The minimum direct gaps given below for 9 crystals that contain caesium come from calculations with B3PW91 in PySCF 2.15.1. All structures were relaxed with PBEsol before these calculations. The mean atomic mass is not a result of the calculations but follows directly from the formula.

```
crystal                    mean atomic mass (u)  minimum direct gap (eV)
CsCl (CsCl type)                           84.2                      7.1
CsSrI3 (cubic perovskite)                 120.2                      5.2
CsF (CsCl type)                            76.0                      8.5
CsF (rock salt)                            76.0                      8.2
CsRbCl2 (P-3m1)                            72.3                      6.8
CsF (zinc blende)                          76.0                      7.6
CsBaI3 (cubic perovskite)                 130.2                      4.9
CsRbBr2 (P-3m1)                            94.5                      6.1
CsF (P6_3/mmc)                             76.0                      7.1
```

CsF (CsCl type) stands out with the largest minimum direct gap, 8.5 eV, whereas the smallest value, 4.9 eV, is found for CsBaI3. As a rule, though not in every case, the crystals with a higher mean atomic mass are those with a smaller minimum direct gap.

A counterexample is CsF (CsCl type), whose mean atomic mass (76.0 u) is higher than that of CsRbCl2 (72.3 u) but whose minimum direct gap (8.5 eV) is larger than the value for CsRbCl2 (6.8 eV). For the 4 crystals that contain fluorine, the mean minimum direct gap comes to 7.8 eV, and for the rest it comes to 6.0 eV.